# Density, mean nearest-neighbour distance, lattice parameter c and band gap of crystals of space group C222

The density, mean nearest-neighbour distance, lattice parameter c and band gap given below were computed for 7 crystals of space group C222 at the vdW-DF-C09 level, with SIESTA used for all runs.

```
crystal    density (g/cm³)  mean nearest-neighbour distance (Å)  c (Å)  band gap (eV)
ZrGe2SnO8            5.250                                1.952   5.51          1.631
Ti2GeO6              2.620                                1.780   6.19          3.761
AuPdBi8             11.483                                2.938   6.77          0.000
In8AuPd              8.415                                2.792   6.44          0.000
Zn3Te2Se             5.628                                2.522   5.92          1.217
In6SbAsP4            5.003                                2.607   6.07          0.000
Zr2GeO6              2.939                                1.844   6.56          4.441
```

A larger band gap mostly goes together with a smaller mean nearest-neighbour distance in this table. A counterexample is given by Zr2GeO6 and Ti2GeO6. Although Zr2GeO6 has the larger band gap (4.441 eV against 3.761 eV), a larger mean nearest-neighbour distance is obtained for it (1.844 Å against 1.780 Å). Of all entries, AuPdBi8 has the largest mean nearest-neighbour distance, at 2.938 Å, while Ti2GeO6 has the smallest mean nearest-neighbour distance, at 1.780 Å.